**Data on crystals of four elements: mean nearest-neighbour distance and minimum direct gap**

The following data cover 14 crystals of four elements. Their mean nearest-neighbour distance and minimum direct gap were calculated with rSCAN, using VASP 6.6.1. The mean atomic mass requires no calculation, being determined by the formula.

| crystal | structure | mean nearest-neighbour distance (Å) | mean atomic mass (u) | minimum direct gap (eV) |
|---|---|---|---|---|
| ZnCdTeSe | P3m1 | 2.609 | 96.1 | 0.3 |
| HfTiPb2O6 | P4/mmm | 2.137 | 73.7 | 2.0 |
| NaLi2LaSb2 | P-3m1 | 2.934 | 69.9 | 1.2 |
| ZrTiPb2O6 | P4mm | 2.033 | 64.9 | 3.3 |
| ZrTi2Pb3O9 | P4/mmm | 2.127 | 63.5 | 1.9 |
| GeSnSeS3 | P1 | 2.281 | 61.1 | 2.3 |
| BaCaMg4As4 | P2/m | 2.760 | 57.4 | 1.5 |
| Y2ScInN4 | P2/m | 2.342 | 49.2 | 1.2 |
| MgZnW2O8 | P2 | 1.873 | 48.8 | 3.4 |
| YScInN3 | P3m1 | 2.319 | 48.5 | 2.4 |
| Sc2GaInO6 | P-6m2 | 2.032 | 37.0 | 3.1 |
| Sc2AlInN4 | I-4m2 | 2.133 | 36.0 | 2.0 |
| ZrSi3Ge2N8 | C2 | 1.766 | 30.9 | 2.4 |
| Na2NbVO6 | Fm-3m | 2.046 | 28.6 | 0.8 |

The minimum direct gaps and mean nearest-neighbour distances broadly run in opposite directions: crystals with a larger minimum direct gap mostly show a smaller mean nearest-neighbour distance. Compare YScInN3 with Na2NbVO6: the minimum direct gap is 2.4 eV for YScInN3 and 0.8 eV for Na2NbVO6, so larger for YScInN3, whereas the mean nearest-neighbour distance of YScInN3, 2.319 Å, is larger than that of Na2NbVO6, 2.046 Å. At 2.934 Å, the mean nearest-neighbour distance of NaLi2LaSb2 is the largest in the table. The mean nearest-neighbour distance of ZrSi3Ge2N8, at 1.766 Å, is the smallest.